Overview of formation energy, density and mean nearest-neighbour distance in crystals of space group P6_322

This table collects calculated formation energy, density and mean nearest-neighbour distance for 14 crystals of space group P6_322. The calculations used r2SCAN and were carried out in VASP 6.6.1.

```
crystal,formation energy (eV/atom),density (g/cm³),mean nearest-neighbour distance (Å)
SnO2,-1.40,3.437,1.9301
NbAl5,-0.24,3.948,2.7851
Al5Mo,-0.28,4.231,2.7359
Ca2ZnTe3,-1.24,4.857,3.0971
TaAl5,-0.19,5.494,2.7765
Al5W,-0.19,5.852,2.7356
Zr3C,-0.48,6.194,2.3061
Ti3VWSi3,-0.71,6.543,2.5374
Zr3O,-1.55,6.692,2.2736
Ni3N,0.00,8.188,1.8687
Cu5Mo,0.31,9.278,2.5633
TaCu5,0.18,10.869,2.5637
Cu5W,0.37,11.233,2.5656
Pt3N,0.69,18.073,2.1331
```

Pt3N shows the highest formation energy in the table (0.69 eV/atom). The lowest formation energy belongs to Zr3O (-1.55 eV/atom). As a rule, the density rises as the formation energy rises, although individual crystals deviate. The tendency does not hold for NbAl5 and Zr3O. Although NbAl5 has a higher formation energy (-0.24 eV/atom against -1.55 eV/atom), its density is lower (3.948 g/cm³ against 6.692 g/cm³). Crystals that contain copper, 3 in total, average 0.29 eV/atom in formation energy, compared with -0.51 eV/atom for the remaining ones.